## Crystals that contain copper: calculated density, formation energy and mean nearest-neighbour distance

I ran PBEsol calculations in ABINIT 10.8.3 for 18 crystals that contain copper, and the table gives the density, formation energy and mean nearest-neighbour distance that came out of them.

| crystal | density (g/cm³) | formation energy (eV/atom) | mean nearest-neighbour distance (Å) |
|---|---|---|---|
| MgCuO2 (P-6m2) | 4.617 | -1.6033 | 2.013 |
| AlCuNF (P3m1) | 4.377 | -1.3118 | 1.837 |
| LiCuBr2 (Pmn2_1) | 4.151 | -0.9842 | 2.442 |
| Cs2CuAuO4 (Amm2) | 5.361 | -0.9387 | 2.120 |
| LiVCu2S4 (P-42m) | 3.128 | -0.7886 | 2.240 |
| AlInCu2Se4 (I-4) | 5.347 | -0.4963 | 2.423 |
| InCuNF (P3m1) | 5.783 | -0.4640 | 2.010 |
| Cu2AgCl3 (I-4m2) | 4.590 | -0.4119 | 2.337 |
| Cu3AgO2 (R-3m) | 6.655 | -0.3176 | 1.886 |
| CuPS (Pnma) | 4.146 | -0.2681 | 2.150 |
| InCuAgPd (F-43m) | 10.398 | -0.1748 | 2.731 |
| CuPt (WC type) | 15.994 | -0.1227 | 2.645 |
| AlCuAu (half-Heusler) | 9.760 | -0.1047 | 2.514 |
| Cu7Ge (Fm-3m) | 9.160 | -0.0158 | 2.550 |
| CuSn2 (fluorite) | 7.649 | -0.0058 | 2.768 |
| Ga2Cu (P4/mmm) | 6.993 | 0.0106 | 2.502 |
| CoCu (R-3m) | 9.313 | 0.1420 | 2.465 |
| CuAgPt (half-Heusler) | 12.531 | 0.3039 | 2.508 |

As a tendency, the formation energy and the density rise together in this table. The tendency does not hold for CuPS and Cs2CuAuO4. The formation energy of CuPS is -0.2681 eV/atom and that of Cs2CuAuO4 is -0.9387 eV/atom, but the density of CuPS, 4.146 g/cm³, is lower than the 5.361 g/cm³ of Cs2CuAuO4.